**Crystals of space group R-3m that contain nitrogen: calculated elastic constant C13, elastic constant C11 and Poisson's ratio**

The following data cover 10 crystals of space group R-3m that contain nitrogen. For each crystal they give the elastic constant C13, elastic constant C11 and Poisson's ratio, calculated with PET-OMat-S in UPET 0.3.1.

| crystal | C13 (GPa) | C11 (GPa) | Poisson's ratio |
|---|---|---|---|
| Hf5CN4 | 166 | 439.2 | 0.2523 |
| VCr4N5 | 166 | 393.6 | 0.2734 |
| HfTi2V2N5 | 173 | 410.3 | 0.2596 |
| V2PN | 186 | 282.3 | 0.3492 |
| Zr3TaN4 | 200 | 409.4 | 0.2975 |
| Ti3NbN4 | 203 | 450.3 | 0.2845 |
| HfNb6N7 | 228 | 386.0 | 0.3416 |
| ZrNb4N5 | 232 | 380.2 | 0.3535 |
| V3Mo2N5 | 255 | 418.2 | 0.3484 |
| VMoN2 | 271 | 415.0 | 0.3632 |

VMoN2 shows the highest Poisson's ratio in the table, with 0.3632. Hf5CN4 lies at the other end, with 0.2523. The data show a tendency for the Poisson's ratio and the elastic constant C13 to move together. A crystal with a higher Poisson's ratio mostly has a higher elastic constant C13. One exception concerns V2PN and Ti3NbN4. Of the two, V2PN has the higher Poisson's ratio, at 0.3492 compared with 0.2845. Its elastic constant C13 of 186 GPa is nevertheless lower than the 203 GPa found for Ti3NbN4. Crystals that contain hafnium number 3 in this table. Their mean Poisson's ratio is 0.2845, compared with 0.3242 for the others. With 0.3492 and 0.3484, the Poisson's ratios of V2PN and V3Mo2N5 are close. Their elastic constants C13 of 186 GPa and 255 GPa are not.